**Calculated maximum shift of a host atom and outward shift of the neighbours across point defects in crystals that contain germanium**

Below are 7 point defects in crystals that contain germanium. For each one the table gives the maximum shift of a host atom and outward shift of the neighbours, as calculated with PET-OMat-S+D3(BJ) in UPET.

\begin{tabular}{lrrrr}
\hline
crystal & crystal structure & defect & max. shift of a host atom (Å) & mean outward shift of neighbours (Å) \\
\hline
SiGe5N8 & Pm & N vacancy (site 3 of 8), cell of 27 atoms & 0.144 & -0.10 \\
SiGeSn2O8 & P2/m & Si-on-Ge antisite, cell of 48 atoms & 0.095 & -0.09 \\
Si5GeSnC5 & Cm & C vacancy (site 3 of 3), cell of 35 atoms & 0.442 & 0.01 \\
Ge3N4 & P31c & Ge vacancy (site 1 of 2), cell of 27 atoms & 0.320 & 0.04 \\
Ge2SiN4 & I-42d & Si vacancy, cell of 27 atoms & 0.151 & 0.07 \\
Si9Ge3N16 & P1 & Ge-on-Si antisite (site 9 of 9), cell of 28 atoms & 0.095 & 0.08 \\
Zn2GeSnO6 & R3 & Ge vacancy, cell of 39 atoms & 0.317 & 0.25 \\
\hline
\end{tabular}

For outward shift of the neighbours, the extremes are the Ge vacancy in Zn2GeSnO6 (0.25 Å), with the largest value, and the N vacancy in SiGe5N8 (-0.10 Å), with the smallest value. In this table, maximum shift of a host atom and outward shift of the neighbours show no clear relation to each other. Despite nearly matching maximum shift of a host atom (0.320 Å for the Ge vacancy in Ge3N4, 0.317 Å for the Ge vacancy in Zn2GeSnO6), the two differ clearly in outward shift of the neighbours, with 0.04 Å and 0.25 Å.